Table of minimum optical phonon frequency, static permittivity and band gap for crystals of space group P-3m1 that contain phosphorus

This table contains 10 crystals of space group P-3m1 that contain phosphorus together with their minimum optical phonon frequency, static permittivity and band gap, each calculated with PBEsol as implemented in VASP.

| crystal | min. optical phonon at Γ (cm⁻¹) | static relative permittivity | band gap (eV) |
|---|---|---|---|
| Cs3P2Cl9 | 42.71 | 21.2 | 1.95 |
| Mg3P2 | 162.34 | 21.0 | 1.11 |
| MgBe2P2 | 161.53 | 16.9 | 0.56 |
| Ca3P2 | 142.94 | 16.8 | 0.88 |
| BaMg2P2 | 106.60 | 16.0 | 1.09 |
| CaMg2P2 | 164.87 | 14.8 | 1.26 |
| BaMgAg2P2O8 | -170.96 | 14.7 | 2.10 |
| K2BaMgP2O8 | 53.58 | 14.6 | 5.41 |
| SrCa2P2 | 109.09 | 14.5 | 1.53 |
| BaNa2MgP2O8 | -107.60 | 11.6 | 5.00 |

With 5.41 eV, the band gap of K2BaMgP2O8 is the largest in the set. With 0.56 eV, that of MgBe2P2 is the smallest. With some exceptions, the crystals with a higher minimum optical phonon frequency are those with a smaller band gap. An exception is CaMg2P2: its minimum optical phonon frequency is higher than that of Ca3P2 (164.87 cm⁻¹ against 142.94 cm⁻¹), yet its band gap is larger (1.26 eV against 0.88 eV). Likewise, the minimum optical phonon frequency of K2BaMgP2O8 (53.58 cm⁻¹) is higher than that of BaMgAg2P2O8 (-170.96 cm⁻¹), while the band gap of K2BaMgP2O8 (5.41 eV) is larger than that of BaMgAg2P2O8 (2.10 eV). In this table, a negative frequency represents an imaginary frequency, which shows that the structure is not stable in this configuration.